Films with (010) faces: calculated mean nearest-neighbour distance and surface energy

The mean nearest-neighbour distance and surface energy of 10 films with (010) faces have been calculated with PET-OMat-S, using UPET. The results are collected in the following table.

| crystal | crystal structure | film | mean nearest-neighbour distance (Å) | surface energy (J/m²) |
|---|---|---|---|---|
| NbMnB2(010) | Amm2 | 9.6 Å | 2.004 | 3.17 |
| FeNiB(010) | Ima2 | 5.0 Å | 2.008 | 2.83 |
| HfSnO4(010) | Cmmm | 10.2 Å | 2.036 | 1.24 |
| HfTi2NbN4(010) | C2/m | 4.6 Å | 2.069 | 2.52 |
| TiNbSi4(010) | Amm2 | 5.3 Å | 2.494 | 1.94 |
| FeMo(010) | Cmme | 8.3 Å | 2.535 | 2.47 |
| Al3Cu2Ir(010) | Cmmm | 18.8 Å | 2.587 | 1.11 |
| TiAl(010) | C2/m | 10.2 Å | 2.686 | 1.85 |
| Na2Au2GePb(010) | Cm | 4.6 Å | 2.714 | 0.37 |
| KSb2(010) | C2/m | 8.4 Å | 3.100 | 0.27 |

Crystals with a higher surface energy tend to have a smaller mean nearest-neighbour distance. One exception is given by FeMo(010), whose surface energy (2.47 J/m²) is higher than that of HfSnO4(010) (1.24 J/m²) while its mean nearest-neighbour distance (2.535 Å) is larger than that of HfSnO4(010) (2.036 Å). The mean surface energy is 2.54 J/m² for the 3 crystals that contain niobium and 1.45 J/m² for all others.